Table of mean nearest-neighbour distance and work function for films that contain zirconium

This table covers 16 films that contain zirconium. The mean nearest-neighbour distance and work function shown for each were calculated with PBEsol, with GPAW as the code.

```
crystal,crystal structure,film,mean nearest-neighbour distance (Å),work function (eV)
ZrHfAu4(100),C2/m,17.4 Å,2.8669,5.26
ZrMoTe8(100),P422,19.4 Å,2.8318,4.88
ZrHfCo4Si4(010),C2/m,3.7 Å,2.3098,4.74
ZrBeSi(11-20),P6_3/mmc,9.3 Å,2.3541,4.45
ZrAl3(100),I4/mmm,8.0 Å,2.8147,4.31
Zr3Cd(111),Cu3Au type,10.1 Å,3.0235,4.11
Zr2TiWSi4(100),–,"7 Å, W at the surface",2.4868,4.10
ZrNi(001),Cmcm,4.0 Å,2.4651,4.01
ZrSi(001),Pnma,7.9 Å,2.5518,3.96
Zr2TaGe2(100),P4/mbm,6.9 Å,2.6767,3.83
Zr2Fe(101),I4/mcm,8.3 Å,2.5204,3.77
ZrTiC2(11-20),R-3m,8.0 Å,2.1406,3.75
SrZrBi2(11-20),R-3m,6.5 Å,3.0317,3.61
Zr2Hf3W5C5(11-20),–,"8 Å, Zr at the surface",2.1005,3.38
ZrHf(11-20),WC type,7.9 Å,2.9973,3.19
ZrN(001),rock salt,18.2 Å,2.2373,2.34
```

The mean nearest-neighbour distance does not follow the work function in any obvious way here.